# The distance to the site's neighbours, maximum gap near the Fermi level and substitution energy of sulfur-doped crystals that contain phosphorus

The values in the table were not taken from experiment but calculated with PBEsol in VASP: they gave the distance to the site's neighbours, maximum gap near the Fermi level and substitution energy of 13 sulfur-doped crystals that contain phosphorus.

```
crystal       crystal structure                                                               defect  mean distance to neighbours (Å)  max. gap near the Fermi level (eV)  substitution energy (eV)
Na9Sb2P                    Immm                                            S-doped, cell of 24 atoms                            3.422                                 0.2                     -0.39
Al4AsP3                     R3m                                            S-doped, cell of 32 atoms                            2.438                                 1.3                     -0.21
PbPSe3                   P2_1/c                                            S-doped, cell of 40 atoms                            2.027                                 1.6                     -0.19
AlGaIn4As2P4               C222                                            S-doped, cell of 24 atoms                            2.621                                 0.5                     -0.09
Al2AsP                      R3m  S-doped, +1.2% biaxial strain in the (0001) plane, cell of 28 atoms                            2.444                                 1.3                     -0.07
Al2GaAs2P                  P3m1                                            S-doped, cell of 24 atoms                            2.432                                 1.0                     -0.02
AlIn3As2P2                 Cmm2                                            S-doped, cell of 32 atoms                            2.587                                 0.5                      0.10
Al2InAsP2                  P3m1                                            S-doped, cell of 24 atoms                            2.460                                 0.3                      0.17
Ga2InAsP2                  P3m1                                            S-doped, cell of 24 atoms                            2.502                                 0.3                      0.23
Al6SbAsP4                    Cm                                            S-doped, cell of 36 atoms                            2.442                                 0.9                      0.26
AlP                    wurtzite                                            S-doped, cell of 36 atoms                            2.425                                 1.8                      0.33
AlInP2                      R3m                                            S-doped, cell of 28 atoms                            2.528                                 1.2                      0.33
Ga3As2P                    P3m1                                            S-doped, cell of 24 atoms                            2.468                                 0.4                      0.40
```

The largest maximum gap near the Fermi level in the table belonged to S-doped AlP, at 1.8 eV, while S-doped Na9Sb2P had the smallest maximum gap near the Fermi level, at 0.2 eV. On the whole, the distance to the site's neighbours was smaller where the maximum gap near the Fermi level was larger.

For S-doped AlGaIn4As2P4 compared with S-doped Al2InAsP2, the tendency was reversed. The maximum gap near the Fermi level was 0.5 eV against 0.3 eV, while the distance to the site's neighbours was 2.621 Å against 2.460 Å, so S-doped AlGaIn4As2P4 had the larger maximum gap near the Fermi level and still the larger distance to the site's neighbours. Taking only the 5 crystals that contain indium, we obtained a mean maximum gap near the Fermi level of 0.6 eV, compared with 1.1 eV for all others. All defects were taken as neutral. Their energies referred to atoms exchanged with the pure elements.